For 11 crystals that contain vanadium, the table gives transverse speed of sound, longitudinal speed of sound, bulk modulus and elastic constant C33 as calculated with PBEsol in the unnamed plane-wave code.

| crystal | transverse speed of sound (km/s) | longitudinal speed of sound (km/s) | bulk modulus (GPa) | C33 (GPa) |
|---|---|---|---|---|
| Nb3VCN3 (P3m1) | 5.050 | 8.7 | 323.45 | 809.22 |
| TiV2CN2 (P-6m2) | 5.840 | 9.9 | 302.88 | 809.05 |
| TiTa2VC4 (P4/mmm) | 4.731 | 7.8 | 319.22 | 723.30 |
| VWC2 (P-3m1) | 4.496 | 7.6 | 345.91 | 695.64 |
| HfNbV2N4 (P4/mmm) | 4.210 | 7.4 | 277.99 | 617.70 |
| TiV3Al2C2 (P3m1) | 5.299 | 8.6 | 173.85 | 324.85 |
| VMoC2 (R3m) | 2.795 | 7.0 | 233.91 | 312.16 |
| Ta6V7 (R-3m) | 2.178 | 4.9 | 210.48 | 299.08 |
| V2Ga (I4/mmm) | 3.617 | 6.5 | 172.75 | 264.81 |
| Ba2VInO6 (P4/mmm) | 3.511 | 6.1 | 140.64 | 233.77 |
| Li4TaV2BiO12 (R3) | 2.997 | 5.5 | 105.55 | 218.57 |

A tendency is clear: where the elastic constant C33 is higher, the bulk modulus is mostly higher too. Against the trend, the bulk modulus of TiV2CN2 (302.88 GPa) is lower than that of VWC2 (345.91 GPa), even though the elastic constant C33 of TiV2CN2 is higher, 809.05 GPa against 695.64 GPa.

Looking at the bulk modulus alone, the range runs from 105.55 GPa for Li4TaV2BiO12 to 345.91 GPa for VWC2. On average, the bulk modulus is 283.20 GPa for the 6 crystals that contain carbon and 181.48 GPa for the others.